Effective hole mass and band gap for a set of crystals that contain nitrogen

Below are the effective hole mass and band gap of 11 crystals that contain nitrogen. They come from LDA calculations in CP2K. We used structures relaxed with r2SCAN. The mean atomic mass comes from the chemical formula, not from the calculations.

| crystal | structure | hole mass (mₑ) | mean atomic mass (u) | band gap (eV) |
|---|---|---|---|---|
| Sc2AlN3 | Immm | 0.4 | 26 | 0.35 |
| Sc5GaN6 | C2/m | 0.4 | 32 | 0.35 |
| Sc6AlGaN8 | C2 | 0.5 | 30 | 0.38 |
| Y6ScInN8 | C2/m | 0.5 | 50 | 0.41 |
| ScIn3N4 | Pm | 0.3 | 56 | 0.71 |
| YScGaN3 | Imm2 | 0.5 | 41 | 0.80 |
| Al3Ga3In2N8 | Pm | 0.6 | 39 | 1.13 |
| ScB4N5 | R3m | 0.8 | 16 | 1.25 |
| Sc5B2N7 | R3m | 4.6 | 25 | 1.73 |
| Ge3N4 | P31c | 1.4 | 39 | 2.39 |
| GaBN2 | P3m1 | 0.7 | 27 | 3.04 |

The effective hole mass ranges from 0.3 mₑ for ScIn3N4 to 4.6 mₑ for Sc5B2N7. Crystals with a larger effective hole mass tend to have a larger band gap. An exception is Sc6AlGaN8. Its effective hole mass of 0.5 mₑ is larger than the 0.3 mₑ of ScIn3N4. Its band gap of 0.38 eV is smaller than the 0.71 eV of ScIn3N4. The mean effective hole mass is 2.0 mₑ among the 3 crystals that contain boron and 0.6 mₑ among the remaining ones.